**Table of electron affinity and ionisation energy for films that contain zinc**

The table lists 13 films that contain zinc. For each, it gives the electron affinity and ionisation energy. The values were calculated with PBE in CP2K. We did not relax the structures here. That had been done earlier with PBEsol.

| crystal | crystal structure | film | electron affinity (eV) | ionisation energy (eV) |
|---|---|---|---|---|
| Mg4ZnO5(110) | I4/m | 18.9 Å | 2.249 | 4.7 |
| Zn2Te3O8(001) | C2/c | 17.3 Å | 2.528 | 5.8 |
| BaZnAsF(100) | P4/nmm | 4.2 Å | 2.955 | 4.0 |
| ZnCl2(100) | Pna2_1 | 6.4 Å | 2.973 | 7.4 |
| Zn2TeS(11-20) | R3m | 4.0 Å | 3.020 | 5.7 |
| Zn5Te3Se2(11-20) | R3m | 4.2 Å | 3.023 | 5.4 |
| ZnTe(10-10) | wurtzite | 11.1 Å | 3.143 | 4.9 |
| ZnPbPF(100) | P4/nmm | 7.9 Å | 3.474 | 4.7 |
| MgZnO2(11-20) | R-3m | 9.0 Å | 3.777 | 4.9 |
| Zn4CdSeS4(11-20) | R3m | 7.8 Å | 3.794 | 6.0 |
| ZnCdSeS(11-20) | P3m1 | 6.1 Å | 3.803 | 5.9 |
| Mg3Zn2O5(100) | C2/m | 17.3 Å | 3.974 | 4.1 |
| MgZn3Hg2O6(100) | C2 | 5.1 Å | 4.127 | 6.0 |

The electron affinity was largest for MgZn3Hg2O6(100) (4.127 eV) and smallest for Mg4ZnO5(110) (2.249 eV). Knowing the ionisation energy did not help to predict the electron affinity here. The two were not clearly related.

The 4 crystals that contain tellurium had a mean electron affinity of 2.929 eV. The others averaged 3.458 eV. Zn2Te3O8(001) and ZnCdSeS(11-20) had nearly the same ionisation energy, 5.8 eV and 5.9 eV. Their electron affinity differed clearly: 2.528 eV against 3.803 eV.